### Results for sheets that contain gallium: layer spacing and interlayer binding energy

Calculated layer spacing and interlayer binding energy (method PET-OMAD-S+D3(BJ), code UPET) are tabulated for 6 sheets that contain gallium.

| crystal | form | layer spacing (Å) | binding energy of the two layers (J/m²) |
|---|---|---|---|
| GaS | parallel, S over Ga | 7.46 | 0.43 |
| GaInS2 | parallel, S over Ga | 7.67 | 0.44 |
| GaSe | parallel, Se over a hollow | 7.70 | 0.47 |
| GaInTe2 | parallel, Te over a hollow | 8.24 | 0.50 |
| GaInTeSe | turned 180°, Se over a hollow | 7.97 | 0.52 |
| GaInSe2 | parallel, Se over Ga | 7.91 | 0.48 |

- The largest layer spacing belongs to GaInTe2 and the smallest layer spacing to GaS.
- Crystals with a higher interlayer binding energy tend to have a larger layer spacing as well.
- The trend does not hold for GaInTeSe compared with GaInTe2. With an interlayer binding energy of 0.52 J/m² against 0.50 J/m², GaInTeSe still has the smaller layer spacing, 7.97 Å against 8.24 Å.